For 14 crystals that contain germanium, the minimum direct gaps given below were calculated with PBEsol0, using VASP. The structures used here had been relaxed previously with a separate method, PBE. The mean atomic mass is not a result of the calculations. It follows from the chemical formula.

| crystal | mean atomic mass (u) | minimum direct gap (eV) |
|---|---|---|
| GeSn4Te4S (R3m) | 108.99 | 0.9 |
| CsGeBr3 (cubic perovskite) | 89.05 | 2.1 |
| Hf2GeN4 (Pm) | 69.38 | 3.1 |
| GeSn2N4 (Pm) | 52.30 | 2.2 |
| Ge2SnO6 (C222) | 40.00 | 5.0 |
| Zr2GeO6 (C2) | 39.01 | 6.9 |
| ZrGeO4 (Cmmm) | 37.98 | 3.6 |
| TiGeO4 (Cmmm) | 30.75 | 3.5 |
| Ti2GeO6 (C2) | 29.37 | 6.1 |
| SiGeO4 (P2) | 27.45 | 6.8 |
| Li8GePbO8 (Amm2) | 25.74 | 4.1 |
| Si2GeO6 (C2) | 24.98 | 7.4 |
| Li8TiGeO8 (Amm2) | 16.89 | 6.9 |
| Li8SiGeO8 (Amm2) | 15.79 | 7.0 |

In general, the mean atomic mass is lower where the minimum direct gap is larger. Contrary to this tendency, the mean atomic mass of Zr2GeO6 (39.01 u) is higher than that of Li8GePbO8 (25.74 u), even though the minimum direct gap of Zr2GeO6 (6.9 eV) is larger than that of Li8GePbO8 (4.1 eV). Ge2SnO6 and TiGeO4 also run counter to the tendency. Although Ge2SnO6 has the larger minimum direct gap, at 5.0 eV compared with 3.5 eV, its mean atomic mass of 40.00 u is higher than the 30.75 u of TiGeO4. The minimum direct gap ranges from 0.9 eV for GeSn4Te4S to 7.4 eV for Si2GeO6. The 10 crystals in the table that contain oxygen differ in mean minimum direct gap from the others: 5.7 eV compared with 2.1 eV.